The minimum direct gaps of crystals that contain nitrogen

Calculations with MS2 in GPAW 26.7.0 give the minimum direct gaps of 9 crystals that contain nitrogen, collected in the table. These calculations start from structures relaxed with PBE. The column of mean atomic mass is derived from the formula alone.

```
crystal          mean atomic mass (u)  minimum direct gap (eV)
Sr2BrN (R-3m)                    67.3                      2.2
YSc2InN4 (P4mm)                  43.7                      0.7
YAlGa2N4 (Cm)                    38.9                      2.0
AlGa2N3 (Cm)                     34.7                      2.5
AlGa2N3 (R3)                     34.7                      2.6
Y2AlBN4 (Cm)                     34.0                      2.4
ScAl2GaN4 (Cm)                   28.1                      3.3
ScAlN2 (P3m1)                    25.0                      3.5
Li2CN2 (I4/mmm)                  10.8                      3.8
```

Li2CN2 has the largest minimum direct gap in the table at 3.8 eV, while YSc2InN4 has the smallest at 0.7 eV. In most cases, the minimum direct gap is smaller where the mean atomic mass is higher.

AlGa2N3 (R3) departs from this trend: its mean atomic mass of 34.7 u exceeds the 34.0 u of Y2AlBN4, yet its minimum direct gap of 2.6 eV is larger than the 2.4 eV of Y2AlBN4. Averaged over the 3 crystals that contain yttrium, the minimum direct gap is 1.7 eV. The remaining crystals average 3.0 eV.